**Values of distance to the site's neighbours, substitution energy, change in volume per atom and maximum gap near the Fermi level across aluminium-doped crystals**

The table lists the distance to the site's neighbours, substitution energy, change in volume per atom and maximum gap near the Fermi level of 14 aluminium-doped crystals, calculated with PBEsol in the unnamed code.

| crystal | crystal structure | defect | mean distance to neighbours (Å) | substitution energy (eV) | change in volume (%) | max. gap near the Fermi level (eV) |
|---|---|---|---|---|---|---|
| ZnGa2O4 | spinel | Al-doped, cell of 28 atoms | 1.8363 | −1.42 | 0.662 | 2.343 |
| InCd2AgS4 | I-42m | Al-doped, cell of 40 atoms | 2.2754 | −1.27 | −1.388 | 0.695 |
| BaNi2As2O8 | R-3 | Al-doped, cell of 52 atoms | 1.9128 | −4.62 | 0.306 | 0.975 |
| In2Ag3BiO6 | C2/m | Al-doped, cell of 36 atoms | 1.9644 | −3.09 | −3.124 | 1.857 |
| Si3N4 | P31c | Al-doped, cell of 28 atoms | 1.8391 | 1.82 | 1.554 | 4.653 |
| MnNiHO3 | Cmc2_1 | Al-doped, cell of 24 atoms | 1.8706 | −3.13 | −0.911 | 0.751 |
| YGaO3 | Pnma | Al-doped, cell of 40 atoms | 1.9305 | −2.97 | −0.853 | 4.200 |
| MgZnO2 | P3m1 | Al-doped, cell of 32 atoms | 1.8079 | −2.43 | 0.115 | 1.449 |
| ZrSiC2 | R3m | Al-doped, cell of 28 atoms | 2.1070 | 0.83 | 1.054 | 1.099 |
| SiGeN2O | P2_1 | Al-doped, cell of 30 atoms | 1.8195 | 1.99 | 2.248 | 3.565 |
| MgZn5O6 | P3m1 | Al-doped, cell of 36 atoms | 1.8045 | −2.71 | −0.006 | 0.843 |
| Ga2InN3 | Cm | Al-doped, cell of 24 atoms | 1.9270 | −2.91 | −3.165 | 0.973 |
| YSc2Ga2N5 | R-3m | Al-doped, cell of 30 atoms | 2.1302 | −2.03 | −0.608 | 0.819 |
| Hf3SiO8 | Immm | Al-doped, cell of 48 atoms | 1.9549 | 0.82 | 1.031 | 2.852 |

In most cases, the substitution energy is higher where the change in volume per atom is larger. Al-doped BaNi2As2O8 departs from this trend: its change in volume per atom of 0.306 % exceeds the −1.388 % of Al-doped InCd2AgS4, yet its substitution energy of −4.62 eV is lower than the −1.27 eV of Al-doped InCd2AgS4. At the extremes of substitution energy lie Al-doped SiGeN2O, with 1.99 eV, and Al-doped BaNi2As2O8, with −4.62 eV. For the 4 crystals that contain silicon, the substitution energy averages 1.36 eV, compared with −2.66 eV for the rest.

All defects are neutral, and their energies refer to atoms exchanged with the pure elements.